## Point defects in crystals that contain selenium: change in volume per atom and distance to the site's neighbours

Using the chgnet package at the CHGNet 0.3.0+D3(BJ) level, the change in volume per atom and distance to the site's neighbours were obtained for 12 point defects in crystals that contain selenium. They are listed below.

```
crystal     crystal structure                      defect  change in volume (%)  mean distance to neighbours (Å)
HfSnSe4                 P-3m1  Br-doped, cell of 24 atoms                  1.21                             2.92
Hf5Se8S2                 P3m1                    12.5% Sb                  1.01                             2.90
Sn2SeS3                    Cm                    8.33% Cl                  0.76                             2.77
BaAgSeF                P4/nmm  Rb-doped, cell of 32 atoms                  1.02                             2.77
Sn3Se4S2                P-3m1  Cl-doped, cell of 36 atoms                  0.65                             2.73
Ga2In2Se3S               P3m1                    12.5% Pb                  1.10                             2.72
WMo3Se8                 P-6m2  Nb-doped, cell of 36 atoms                  0.32                             2.57
Hf3SeS5                  P3m1  Ta-doped, cell of 36 atoms                 -1.27                             2.54
W2TeSe2S                 P3m1                     5.56% P                 -0.27                             2.45
WMoSeS3                  P3m1   P-doped, cell of 36 atoms                  0.02                             2.43
Ga2SeS                   P3m1                    12.5% Zn                  0.29                             2.42
WMo3Se3S5                  Pm   V-doped, cell of 24 atoms                 -1.00                             2.39
```

On the whole, the change in volume per atom is larger where the distance to the site's neighbours is larger. The tendency does not hold for Ta-doped Hf3SeS5 and Ga2SeS with 12.5% Zn. Although Ta-doped Hf3SeS5 has the larger distance to the site's neighbours of the two (2.54 Å, 2.42 Å), its change in volume per atom of -1.27 % is smaller than the 0.29 % of Ga2SeS with 12.5% Zn.

The largest distance to the site's neighbours belongs to Br-doped HfSnSe4 (2.92 Å) and the smallest to V-doped WMo3Se3S5 (2.39 Å). Averaged over the 4 crystals that contain tungsten, the distance to the site's neighbours is 2.46 Å, against 2.72 Å for the rest.